Below are densities of states near the Fermi level for 6 crystals that contain tungsten. These are calculated values, obtained with PBE in Quantum ESPRESSO 7.5. The atomic mass column is taken from the formula. It was not calculated.

```
crystal	mean atomic mass (u)	DOS within 0.2 eV of the Fermi level (states/eV per atom)
Rh6WMo (P-6m2)	112.2	0.816
Co3W (P6_3/mmc)	90.2	0.664
Ta3Ru5W2 (P2/m)	141.6	0.622
WMo4 (Fmmm)	113.5	0.601
W7Mo (C2/m)	172.9	0.491
TaWC (C2/m)	125.6	0.367
```

Of all crystals listed, Rh6WMo has the highest density of states near the Fermi level (0.816 states/eV per atom) and TaWC the lowest (0.367 states/eV per atom). Where the mean atomic mass is higher, the density of states near the Fermi level is mostly lower. The tendency does not hold for Rh6WMo and Co3W. Here Rh6WMo has the higher mean atomic mass, 112.2 u against 90.2 u, but a higher density of states near the Fermi level, 0.816 states/eV per atom against 0.664 states/eV per atom. Rh6WMo and WMo4 have nearly the same mean atomic mass, 112.2 u and 113.5 u. Their densities of states near the Fermi level differ clearly: 0.816 states/eV per atom against 0.601 states/eV per atom.